### Calculated elastic constant C11, elastic constant C13 and Fermi velocity of crystals of two elements

For 11 crystals of two elements, the elastic constant C11, elastic constant C13 and Fermi velocity were calculated with PBEsol using VASP. The results are given in the table below.

<table>
<tr><th>crystal</th><th>structure</th><th>C11 (GPa)</th><th>C13 (GPa)</th><th>mean Fermi velocity (×10⁵ m/s)</th></tr>
<tr><td>Hg2Pd</td><td>P4/mmm</td><td>140.34</td><td>78.57</td><td>8.1</td></tr>
<tr><td>CuS</td><td>P4_2/mmc</td><td>127.01</td><td>77.66</td><td>6.5</td></tr>
<tr><td>MoSb</td><td>WC type</td><td>204.84</td><td>144.25</td><td>5.3</td></tr>
<tr><td>YHg2</td><td>P6/mmm</td><td>156.66</td><td>46.08</td><td>6.3</td></tr>
<tr><td>AgIr3</td><td>P4/mmm</td><td>556.57</td><td>194.37</td><td>5.1</td></tr>
<tr><td>V2Ga</td><td>I4/mmm</td><td>256.18</td><td>115.21</td><td>2.7</td></tr>
<tr><td>SrAl2</td><td>P6/mmm</td><td>119.21</td><td>31.84</td><td>6.3</td></tr>
<tr><td>TaMo</td><td>P4/nmm</td><td>415.15</td><td>169.95</td><td>7.2</td></tr>
<tr><td>InSn</td><td>NiAs type</td><td>52.84</td><td>41.67</td><td>10.4</td></tr>
<tr><td>Pd3Mo</td><td>I4/mmm</td><td>332.93</td><td>191.69</td><td>3.8</td></tr>
<tr><td>AgSn</td><td>I4_1/amd</td><td>98.00</td><td>64.70</td><td>10.5</td></tr>
</table>

Among these crystals, the elastic constant C11 reached its maximum of 556.57 GPa for AgIr3 and its minimum of 52.84 GPa for InSn. The elastic constant C13 tended to be higher where the elastic constant C11 was higher, with some exceptions. For YHg2 and CuS, the relation was reversed: YHg2 had the higher elastic constant C11 (156.66 GPa, compared with 127.01 GPa), yet its elastic constant C13 (46.08 GPa) was lower than that of CuS (77.66 GPa).